### Computed density of states near the Fermi level and work function for sheets that contain sulfur

This table holds density of states near the Fermi level and work function for 9 sheets that contain sulfur, all calculated in VASP at the LDA level. The crystal structures used here had been relaxed with r2SCAN+D3(BJ).

```
crystal,form,DOS within 0.2 eV of the Fermi level (states/eV per atom),work function (eV)
NbS2,2 layers,0.905,6.4
NbMoS4,single layer,0.532,6.3
NbW2S6,2 layers,0.348,6.0
Nb2PdS6,2 layers,0.174,5.9
HfTiSe2S2,3 layers,0.129,5.8
HfTaNb2S8,2 layers,0.386,5.7
Nb2PdSe2S4,2 layers,0.180,5.6
TaS2,5 layers,0.535,5.3
ReWS4,single layer,0.547,4.5
```

At the top of the density of states near the Fermi level range is NbS2 with 0.905 states/eV per atom. At the bottom is HfTiSe2S2 with 0.129 states/eV per atom. Sorting by density of states near the Fermi level gives no recognisable pattern in work function.